## Refractive index, formation energy, birefringence and static permittivity in crystals that contain oxygen, computed values

Below are 9 crystals that contain oxygen. We calculated their refractive index, formation energy, birefringence and static permittivity with r2SCAN+D3(BJ)-ATM, using the unnamed code.

\begin{tabular}{lrrrr}
\hline
crystal & long-wavelength refractive index & formation energy (eV/atom) & birefringence, extraordinary less ordinary index & static relative permittivity \\
\hline
SrZrO3 (I4/mcm) & 2.061 & -3.629 & 0.028 & 42 \\
Sr2TiO4 (I4/mmm) & 2.134 & -3.398 & -0.052 & 53 \\
Sr2NbInO6 (Fm-3m) & 2.058 & -2.899 & 0.000 & 104 \\
HfZnO3 (R-3) & 2.081 & -2.843 & -0.122 & 19 \\
KNaNb2O6 (R3m) & 2.206 & -2.770 & -0.088 & 61 \\
RbKNb2O6 (R3m) & 2.201 & -2.768 & -0.111 & 28 \\
Zn2SiSnO6 (R3) & 2.005 & -2.028 & -0.033 & 17 \\
ZnSnO3 (R-3) & 2.060 & -1.754 & -0.071 & 13 \\
Ca2H3NO6 (P-62m) & 1.687 & -1.724 & -0.106 & 9 \\
\hline
\end{tabular}

Ca2H3NO6 has the highest formation energy in the table, with -1.724 eV/atom. SrZrO3 has the lowest formation energy, with -3.629 eV/atom. Compare the static permittivity and formation energy columns. Mostly, where the static permittivity is higher, the formation energy is lower. The trend is not strict. For Sr2NbInO6 the static permittivity is 104, for SrZrO3 it is 42. So Sr2NbInO6 has the higher static permittivity. But the formation energy of Sr2NbInO6 (-2.899 eV/atom) is higher than that of SrZrO3 (-3.629 eV/atom).